The table below gives the ionisation energy and minimum direct gap for 17 films with (110) faces. All numbers come from r2SCAN calculations run in VASP.

```
crystal       crystal structure             film  ionisation energy (eV)  minimum direct gap (eV)
SrCl2(110)             fluorite           12.2 Å                   6.426                     5.29
Li2SiO3(110)             Cmc2_1            9.3 Å                   5.983                     4.98
SiO2(110)                rutile           11.9 Å                   8.338                     4.80
BN(110)             zinc blende           11.5 Å                   6.893                     3.59
GeO2(110)                 I-42d            7.2 Å                   8.429                     2.90
ZnTe(110)           zinc blende            4.4 Å                   5.617                     2.74
AlInP2(110)               I-42d            4.0 Å                   6.002                     2.50
SnC(110)            zinc blende  9.0 Å, H-capped                   4.645                     2.05
CdSe(110)           zinc blende            8.6 Å                   5.999                     1.78
InAgS2(110)               I-42d            8.4 Å                   6.091                     1.61
GaAs(110)           zinc blende           10.2 Å                   5.166                     1.43
Ag4WO4(110)              I4/mmm            9.9 Å                   4.915                     1.14
ZnSnAs2(110)              I-42d            8.3 Å                   5.103                     1.05
MgTe(110)             rock salt           16.7 Å                   4.941                     0.95
CdO(110)            zinc blende           10.8 Å                   5.843                     0.66
Ca2AuBi(110)            Heusler           10.6 Å                   3.348                     0.55
HgSe(110)           zinc blende           17.4 Å                   5.472                     0.31
```

In most cases, a larger minimum direct gap goes with a higher ionisation energy. One exception can be seen when SnC(110) is compared with CdO(110). SnC(110) has the larger minimum direct gap, 2.05 eV against 0.66 eV. But its ionisation energy is lower, 4.645 eV against 5.843 eV.

Another case is ZnTe(110) compared with InAgS2(110). Here ZnTe(110) has 2.74 eV for the minimum direct gap and InAgS2(110) has 1.61 eV. For the ionisation energy, the value of ZnTe(110) is 5.617 eV and that of InAgS2(110) is 6.091 eV. This means that ZnTe(110) has the larger minimum direct gap but a lower ionisation energy. Of all crystals in the table, SrCl2(110) has the largest minimum direct gap, at 5.29 eV. HgSe(110) has the smallest minimum direct gap, at 0.31 eV.